Table of minimum direct gaps for crystals of space group R3m

This table collects the minimum direct gaps of 7 crystals of space group R3m. The values come from PBE+D3 calculations carried out in CP2K 2026.2. The crystal structures were relaxed beforehand with PBE. Mean atomic mass is determined by the formula and was not calculated.

| crystal | mean atomic mass (u) | minimum direct gap (eV) |
|---|---|---|
| InAlSb2 | 96.3 | 0.2 |
| CsGeBr3 | 89.1 | 1.5 |
| SnC | 65.4 | 1.5 |
| GaInP2 | 61.6 | 0.5 |
| Al5As4P | 46.6 | 1.9 |
| Al3Ga4P7 | 41.2 | 1.7 |
| ZnAlInO4 | 38.7 | 1.7 |

Where the mean atomic mass is higher, the minimum direct gap is mostly smaller. The trend does not hold for CsGeBr3 against GaInP2. Although CsGeBr3 has a higher mean atomic mass, 89.1 u compared with 61.6 u, its minimum direct gap of 1.5 eV is larger than the 0.5 eV of GaInP2.